## Results for crystals that contain nickel: formation energy, mean nearest-neighbour distance and density of states near the Fermi level

The table lists the formation energy, mean nearest-neighbour distance and density of states near the Fermi level of 8 crystals that contain nickel, calculated with r2SCAN in VASP. The mean atomic mass is not a calculated result but follows from the chemical formula.

\begin{tabular}{lrrrr}
\hline
crystal & formation energy (eV/atom) & mean nearest-neighbour distance (Å) & DOS within 0.2 eV of the Fermi level (states/eV per atom) & mean atomic mass (u) \\
\hline
Ni2AgSi (Heusler) & -0.04 & 2.52 & 0.51 & 63 \\
Mg3Ni3P4 (P-43m) & -0.47 & 2.34 & 0.42 & 37 \\
Ni2MoSi3 (R3m) & -0.23 & 2.32 & 0.44 & 50 \\
Al5Ni (P4/mmm) & -0.22 & 2.64 & 0.35 & 32 \\
AlNiAgPt (Pmmm) & -0.39 & 2.64 & 0.28 & 97 \\
Al2Ni6BiSb (Pmm2) & -0.08 & 2.39 & 0.51 & 74 \\
TiNiSi2 (Pmn2\_1) & -0.54 & 2.40 & 0.34 & 41 \\
CoNi2Ru3Si3 (I-4m2) & 0.02 & 2.36 & 0.98 & 63 \\
\hline
\end{tabular}

In most cases, the formation energy is higher where the density of states near the Fermi level is higher. Compared with Al5Ni, Mg3Ni3P4 has a higher density of states near the Fermi level, 0.42 states/eV per atom against 0.35 states/eV per atom, and nevertheless a lower formation energy, -0.47 eV/atom against -0.22 eV/atom. With 0.98 states/eV per atom, CoNi2Ru3Si3 shows the highest density of states near the Fermi level. AlNiAgPt shows the lowest, with 0.28 states/eV per atom.